Calculated minimum optical phonon frequency and longitudinal speed of sound for crystals of space group P3m1 that contain tin

Below are the minimum optical phonon frequency and longitudinal speed of sound for 10 crystals of space group P3m1 that contain tin. All values come from PET-OMat-S calculations that I ran in UPET.

| crystal | min. optical phonon at Γ (cm⁻¹) | longitudinal speed of sound (km/s) |
|---|---|---|
| Ge6SnPb | 22.6 | 3.4 |
| Ge4SnPb | 31.1 | 3.6 |
| Sn2PbTe2Se | 32.7 | 2.7 |
| CdSnTeSe | 39.9 | 2.7 |
| GeSn2Te2Se | 43.4 | 2.9 |
| VGeSnC | 48.7 | 3.9 |
| Si3Sn2C | 52.8 | 5.4 |
| HfSi5SnC5 | 63.0 | 7.8 |
| AgPd2Sn2 | 73.7 | 3.8 |
| ZnSnN2 | 95.1 | 5.8 |

Mean longitudinal speed of sound: 5.7 km/s for the 3 crystals that contain carbon, 3.6 km/s for the others. I see a tendency for the minimum optical phonon frequency to follow the longitudinal speed of sound: where the longitudinal speed of sound is higher, the minimum optical phonon frequency is mostly higher too. An example against the trend: Ge6SnPb has a higher longitudinal speed of sound than CdSnTeSe, 3.4 km/s compared with 2.7 km/s, and still a lower minimum optical phonon frequency, 22.6 cm⁻¹ compared with 39.9 cm⁻¹.